### Results for crystals that contain hafnium: density, band gap, mean nearest-neighbour distance and formation energy

This table summarises the density, band gap, mean nearest-neighbour distance and formation energy of 10 crystals that contain hafnium. Each value comes from an r2SCAN calculation run in VASP.

| crystal | structure | density (g/cm³) | band gap (eV) | mean nearest-neighbour distance (Å) | formation energy (eV/atom) |
|---|---|---|---|---|---|
| HfTiCO | R3m | 9.5 | 0.00 | 2.19 | -1.98 |
| KHf2BiO6 | Fm-3m | 8.5 | 1.35 | 2.22 | -2.82 |
| HfSnTe2Se2 | C2 | 5.3 | 0.68 | 2.60 | -0.57 |
| ScHf2TaO8 | I-4 | 9.0 | 4.21 | 2.00 | -3.65 |
| La2MgHfO6 | R-3 | 7.4 | 4.95 | 2.12 | -3.71 |
| ZrHf2TiN4 | I-4m2 | 10.2 | 0.00 | 2.22 | -1.97 |
| HfWSiGe | P2_1/m | 11.9 | 0.00 | 2.58 | -0.22 |
| Hf3SnO8 | P2/m | 8.8 | 3.83 | 2.07 | -3.39 |
| Zr3HfC2N2 | Pmm2 | 8.4 | 0.00 | 2.27 | -1.59 |
| HfTiN | Pm | 9.6 | 0.00 | 2.14 | -1.42 |

The 5 crystals that contain oxygen have a mean band gap of 2.87 eV, compared with 0.14 eV for the rest. The band gap and the formation energy broadly move in opposite directions: crystals with a larger band gap mostly show a lower formation energy. The tendency does not hold for HfSnTe2Se2 and HfTiCO. The band gap is 0.68 eV for HfSnTe2Se2 and 0.00 eV for HfTiCO, while the formation energy is -0.57 eV/atom and -1.98 eV/atom respectively, so the formation energy of HfSnTe2Se2 is higher.